All values in the table are calculated results: the mean nearest-neighbour distance and c-axis product of resistivity and mean free path of 7 crystals of space group I4/mmm, obtained with r2SCAN in the unnamed plane-wave code.

```json
[
  {"crystal": "Ta3Cu2", "mean nearest-neighbour distance (Å)": 2.677, "c-axis product of resistivity and mean free path (×10⁻¹⁶ Ω m²)": 35.236},
  {"crystal": "BaRh2As2", "mean nearest-neighbour distance (Å)": 2.643, "c-axis product of resistivity and mean free path (×10⁻¹⁶ Ω m²)": 16.827},
  {"crystal": "NbRu2", "mean nearest-neighbour distance (Å)": 2.626, "c-axis product of resistivity and mean free path (×10⁻¹⁶ Ω m²)": 16.767},
  {"crystal": "Ti3Cu2", "mean nearest-neighbour distance (Å)": 2.622, "c-axis product of resistivity and mean free path (×10⁻¹⁶ Ω m²)": 15.987},
  {"crystal": "YOs2Si2", "mean nearest-neighbour distance (Å)": 2.541, "c-axis product of resistivity and mean free path (×10⁻¹⁶ Ω m²)": 9.346},
  {"crystal": "YPd2Si2", "mean nearest-neighbour distance (Å)": 2.539, "c-axis product of resistivity and mean free path (×10⁻¹⁶ Ω m²)": 7.588},
  {"crystal": "LiCu2P2", "mean nearest-neighbour distance (Å)": 2.373, "c-axis product of resistivity and mean free path (×10⁻¹⁶ Ω m²)": 16.543}
]
```

Crystals with a larger c-axis product of resistivity and mean free path mostly also have a larger mean nearest-neighbour distance. LiCu2P2 and YOs2Si2 depart from this pattern. The c-axis product of resistivity and mean free path is larger for LiCu2P2 (16.543 ×10⁻¹⁶ Ω m²) than for YOs2Si2 (9.346 ×10⁻¹⁶ Ω m²), yet the mean nearest-neighbour distance of LiCu2P2, at 2.373 Å, is smaller than the 2.541 Å found for YOs2Si2. Of all the crystals in the table, Ta3Cu2 has the largest c-axis product of resistivity and mean free path (35.236 ×10⁻¹⁶ Ω m²) and YPd2Si2 the smallest (7.588 ×10⁻¹⁶ Ω m²).